**Table of formation energy and band gap for crystals of space group C2 that contain oxygen**

Ran 14 crystals of space group C2 that contain oxygen in GPAW with PBEsol. The table lists the resulting formation energy and band gap.

| crystal | formation energy (eV/atom) | band gap (eV) |
|---|---|---|
| ZrSi3O8 | -2.86 | 5.242 |
| MgZn2Cd3O6 | -1.41 | 0.268 |
| LuScSi2O7 | -3.21 | 4.734 |
| AuSbP2O7 | -1.55 | 1.926 |
| MgZn4CdO6 | -1.57 | 0.697 |
| In2Au2Te3O3 | -0.48 | 0.000 |
| LaY3Te4O4 | -2.34 | 0.000 |
| LuYSi2O7 | -3.25 | 4.739 |
| YScHf2O7 | -3.46 | 4.484 |
| WGe3O8 | -1.53 | 0.689 |
| WC3O8 | -1.05 | 0.000 |
| ScInGe2O7 | -2.13 | 2.887 |
| HfTi2O6 | -3.03 | 3.828 |
| TiSi3O8 | -2.81 | 4.470 |

In2Au2Te3O3 has the highest formation energy in the table, -0.48 eV/atom. YScHf2O7 has the lowest, -3.46 eV/atom. Where the formation energy is higher, the band gap is mostly smaller. One case that does not fit: ZrSi3O8 against YScHf2O7. The formation energy of ZrSi3O8 is higher (-2.86 eV/atom against -3.46 eV/atom). Its band gap is larger (5.242 eV against 4.484 eV). Mean formation energy for the 4 crystals that contain silicon: -3.03 eV/atom. For the rest: -1.85 eV/atom.

Band gaps from PBEsol are usually smaller than measured ones.